## Worked example: bulk modulus and density of crystals of space group P2/m

This exercise uses 16 crystals of space group P2/m. Their bulk modulus and density come from calculations with SevenNet-0 in SevenNet.

| crystal | bulk modulus (GPa) | density (g/cm³) |
|---|---|---|
| FeCo3Ni4 | 170.9 | 8.9 |
| Sn4TeSeS2 | 43.4 | 5.6 |
| CsRbBi2F8 | 40.3 | 5.6 |
| TaW2Mo | 261.6 | 16.1 |
| BaLuAl4Ge4 | 56.1 | 5.1 |
| MnMo3N4 | 290.9 | 8.3 |
| MnNi2Pt | 163.8 | 11.9 |
| Mn2ZnCoF8 | 87.0 | 4.1 |
| Hf4TaNb3Re4 | 191.8 | 14.2 |
| MnCoAs4 | 137.9 | 7.3 |
| TiTa7 | 181.6 | 15.0 |
| Cu5Pt3 | 182.9 | 13.9 |
| HfNb2VN4 | 290.1 | 9.2 |
| Fe4Ni5Pt | 184.7 | 10.1 |
| TaNb3S8 | 44.7 | 4.7 |
| Mn3ZnF8 | 82.2 | 3.9 |

The bulk modulus ranges from 40.3 GPa for CsRbBi2F8 to 290.9 GPa for MnMo3N4. Crystals with a higher bulk modulus mostly have a higher density as well.

Not every pair follows the trend. Take MnMo3N4 and TiTa7, with a bulk modulus of 290.9 GPa and 181.6 GPa. The density values are 8.3 g/cm³ and 15.0 g/cm³. So the density of MnMo3N4 is lower, against the trend. Compare TiTa7 with Fe4Ni5Pt. The bulk modulus is almost equal, 181.6 GPa and 184.7 GPa. But the density is 15.0 g/cm³ for TiTa7 and 10.1 g/cm³ for Fe4Ni5Pt.